# Calculated surface energy, work function and mean nearest-neighbour distance across films that contain tungsten

In what follows, 10 films that contain tungsten are compared by their surface energy, work function and mean nearest-neighbour distance, all calculated with PBE in CP2K 2026.2.

```json
[
  {"crystal": "NbW2(001)", "crystal structure": "I4/mmm", "film": "9.7 Å", "surface energy (J/m²)": 4.447, "work function (eV)": 4.0, "mean nearest-neighbour distance (Å)": 2.70},
  {"crystal": "NiW2(100)", "crystal structure": "I4/mmm", "film": "8.0 Å", "surface energy (J/m²)": 2.751, "work function (eV)": 4.0, "mean nearest-neighbour distance (Å)": 2.58},
  {"crystal": "TiWO4(001)", "crystal structure": "P2/c", "film": "7.3 Å", "surface energy (J/m²)": 1.051, "work function (eV)": 4.4, "mean nearest-neighbour distance (Å)": 1.89},
  {"crystal": "NbWSi4(010)", "crystal structure": "P2_1/m", "film": "4.6 Å", "surface energy (J/m²)": 2.103, "work function (eV)": 4.4, "mean nearest-neighbour distance (Å)": 2.55},
  {"crystal": "TaWSi4(010)", "crystal structure": "Cmmm", "film": "15.9 Å", "surface energy (J/m²)": 2.222, "work function (eV)": 4.4, "mean nearest-neighbour distance (Å)": 2.60},
  {"crystal": "WMo2(010)", "crystal structure": "Fmmm", "film": "4.5 Å", "surface energy (J/m²)": 2.828, "work function (eV)": 4.5, "mean nearest-neighbour distance (Å)": 2.58},
  {"crystal": "WN(11-20)", "crystal structure": "WC type", "film": "7.1 Å", "surface energy (J/m²)": 1.823, "work function (eV)": 4.6, "mean nearest-neighbour distance (Å)": 2.13},
  {"crystal": "WGe2(100)", "crystal structure": "I4/mmm", "film": "10.0 Å", "surface energy (J/m²)": 1.877, "work function (eV)": 4.7, "mean nearest-neighbour distance (Å)": 2.67},
  {"crystal": "W2Mo(001)", "crystal structure": "Fmmm", "film": "6.7 Å", "surface energy (J/m²)": 3.400, "work function (eV)": 5.0, "mean nearest-neighbour distance (Å)": 2.69},
  {"crystal": "TiIr2WO8(010)", "crystal structure": "Immm", "film": "9.7 Å", "surface energy (J/m²)": 1.436, "work function (eV)": 5.5, "mean nearest-neighbour distance (Å)": 1.93}
]
```

With 4.447 J/m², NbW2(001) has the highest surface energy in the table, and TiWO4(001) has the lowest, at 1.051 J/m². Where the mean nearest-neighbour distance is larger, the surface energy is usually higher too. One exception is WGe2(100): its mean nearest-neighbour distance is larger than that of NiW2(100) (2.67 Å against 2.58 Å), yet its surface energy, 1.877 J/m², is lower than that of NiW2(100), 2.751 J/m².